Calculations with PET-OMat-S+D3(BJ) in UPET 0.3.1 give the mean nearest-neighbour distances for the 10 crystals of three elements in the table below. The mean atomic mass is fixed by the composition, so it is given here without any calculation.

\begin{tabular}{lrr}
\hline
crystal & mean atomic mass (u) & mean nearest-neighbour distance (Å) \\
\hline
Cs4Au6S5 (P31m) & 124.9 & 2.64 \\
CrGeTe3 (R-3) & 101.5 & 2.59 \\
Zn4Te3Se (P3m1) & 90.4 & 2.57 \\
LaClO (P4/nmm) & 63.5 & 2.62 \\
Ga2AsN (P-4m2) & 57.1 & 2.14 \\
ZrHfO4 (P-4m2) & 55.6 & 2.07 \\
Al6SbAs5 (P31m) & 54.9 & 2.47 \\
Zn2PCl (P3m1) & 49.3 & 2.34 \\
TaVO5 (P2\_1/m) & 44.6 & 1.82 \\
MgSiN2 (Pna2\_1) & 20.1 & 1.82 \\
\hline
\end{tabular}

On the whole, the mean nearest-neighbour distance is larger where the mean atomic mass is higher, although this is a tendency and not a strict rule. Ga2AsN and Al6SbAs5 go against the tendency. Although the mean atomic mass of Ga2AsN is higher (57.1 u versus 54.9 u), its mean nearest-neighbour distance is smaller than that of Al6SbAs5 (2.14 Å versus 2.47 Å).